Formation energy and elastic constant C11 across crystals of space group F-43m

This entry covers 8 crystals of space group F-43m. Their formation energy and elastic constant C11 come from PBE calculations run in GPAW.

\begin{tabular}{lrr}
\hline
crystal & formation energy (eV/atom) & C11 (GPa) \\
\hline
CsRbSiF6 & -3.114 & 24.5 \\
HfSiO4 & -2.968 & 126.6 \\
WSBr & -0.630 & 94.0 \\
GeCO4 & -0.922 & 171.1 \\
MgZnAl4O8 & -2.756 & 266.6 \\
TaMnAlRh & -0.542 & 368.3 \\
Na2InTl & -0.138 & 23.8 \\
Li2InTl & -0.217 & 27.6 \\
\hline
\end{tabular}

Of all the crystals listed, Na2InTl comes out with the highest formation energy (-0.138 eV/atom), while CsRbSiF6 has the lowest (-3.114 eV/atom). Knowing the formation energy of a crystal in this table tells you little about its elastic constant C11. The 3 crystals that contain oxygen have a mean formation energy of -2.215 eV/atom, the others one of -0.928 eV/atom.